**Change in volume per atom and distance to the site's neighbours of point defects in crystals that contain oxygen**

The change in volume per atom and distance to the site's neighbours given here for 11 point defects in crystals that contain oxygen are results of PBE calculations run in VASP.

<table>
<tr><th>crystal</th><th>crystal structure</th><th>defect</th><th>change in volume (%)</th><th>mean distance to neighbours (Å)</th></tr>
<tr><td>La2O3</td><td>P-3m1</td><td>Zr-doped, cell of 30 atoms</td><td>−2.5</td><td>2.28</td></tr>
<tr><td>CuO</td><td>P4_2/mmc</td><td>Li-doped, cell of 32 atoms</td><td>−0.7</td><td>2.03</td></tr>
<tr><td>MgZnO2</td><td>P3m1</td><td>Li-doped, cell of 36 atoms</td><td>−0.6</td><td>2.02</td></tr>
<tr><td>Mg3Zn2O5</td><td>C2/m</td><td>Cu-doped, cell of 30 atoms</td><td>−0.1</td><td>2.16</td></tr>
<tr><td>Mg2ZnO3</td><td>C2/c</td><td>Cu-doped, cell of 36 atoms</td><td>−0.1</td><td>2.16</td></tr>
<tr><td>TaAlPb2O6</td><td>P4/mmm</td><td>Nb-doped, cell of 40 atoms</td><td>−0.1</td><td>1.99</td></tr>
<tr><td>MgAlInO4</td><td>R3m</td><td>Zn-doped, cell of 28 atoms</td><td>0.2</td><td>2.00</td></tr>
<tr><td>WMoO6</td><td>P4mm</td><td>8.33% N</td><td>0.4</td><td>1.81</td></tr>
<tr><td>Ta2O5</td><td>Cmmm</td><td>20% F</td><td>3.6</td><td>2.22</td></tr>
<tr><td>WO3</td><td>P4/nmm</td><td>P-doped, cell of 32 atoms</td><td>7.5</td><td>2.26</td></tr>
<tr><td>SnO2</td><td>Cmmm</td><td>25% P, −2.4% biaxial strain in the (110) plane</td><td>27.4</td><td>2.67</td></tr>
</table>

No clear trend links the change in volume per atom to the distance to the site's neighbours here. The largest change in volume per atom in the table belongs to SnO2 with 25% P, at 27.4 %, and the smallest to Zr-doped La2O3, at −2.5 %.